Computed elastic constant C11, elastic constant C44 and mean nearest-neighbour distance for crystals of two elements

For 8 crystals of two elements, we calculated elastic constant C11, elastic constant C44 and mean nearest-neighbour distance with PET-OMat-S in UPET 0.3.1. The results are in the table.

\begin{tabular}{lrrr}
\hline
crystal & C11 (GPa) & C44 (GPa) & mean nearest-neighbour distance (Å) \\
\hline
HfPd (CsCl type) & 155.56 & 37.5 & 2.8776 \\
LuCu5 (P6/mmm) & 172.35 & 40.7 & 2.5488 \\
TaPd3 (Cu3Au type) & 231.01 & 53.2 & 2.8102 \\
CrAl5 (R-3c) & 169.36 & 76.1 & 2.6877 \\
VH2 (fluorite) & 261.77 & 81.3 & 1.8244 \\
Ta5P6 (P6\_3/mcm) & 177.83 & 88.4 & 2.5110 \\
PdRu (P4/mmm) & 364.57 & 156.2 & 2.7088 \\
YB2 (P6/mmm) & 333.20 & 163.5 & 2.1705 \\
\hline
\end{tabular}

The highest elastic constant C11 is found for PdRu (364.57 GPa), the lowest elastic constant C11 for HfPd (155.56 GPa). Crystals with a higher elastic constant C11 mostly have a higher elastic constant C44 as well. Not all crystals follow this. LuCu5 has a higher elastic constant C11 than CrAl5, 172.35 GPa against 169.36 GPa. Its elastic constant C44, 40.7 GPa, is still lower than the 76.1 GPa of CrAl5.